## Density and lattice parameter c calculated for crystals of space group P3m1 that contain hydrogen

Calculations with PET-OMat-S in UPET give the density and lattice parameter c of the 11 crystals of space group P3m1 that contain hydrogen listed in the table below. Unlike the other columns, the mean atomic mass is not calculated but follows from the formula alone.

\begin{tabular}{lrrr}
\hline
crystal & mean atomic mass (u) & density (g/cm³) & c (Å) \\
\hline
SrGaSnH & 69.3 & 5.1 & 5.1118 \\
SrGaGeH & 57.7 & 4.9 & 4.9765 \\
BaSiBH & 44.3 & 4.5 & 5.2319 \\
SrAlSnH & 58.6 & 4.3 & 5.0747 \\
CaGaGeH & 45.9 & 4.3 & 4.7642 \\
SrGaSiH & 46.6 & 4.1 & 4.9690 \\
BaAlSiH & 48.4 & 3.8 & 5.1849 \\
Sr4Al3GaSi4H4 & 38.6 & 3.4 & 4.9075 \\
CaGaSiH & 34.7 & 3.3 & 4.7361 \\
SrAlSiH & 35.9 & 3.1 & 4.9003 \\
Ca2PH & 28.0 & 1.9 & 6.4059 \\
\hline
\end{tabular}

In this set of crystals, knowing the lattice parameter c tells us little about the mean atomic mass. The two show no clear connection.

These calculations do not tell us whether every crystal listed can be made. Some of them have so far existed only on paper.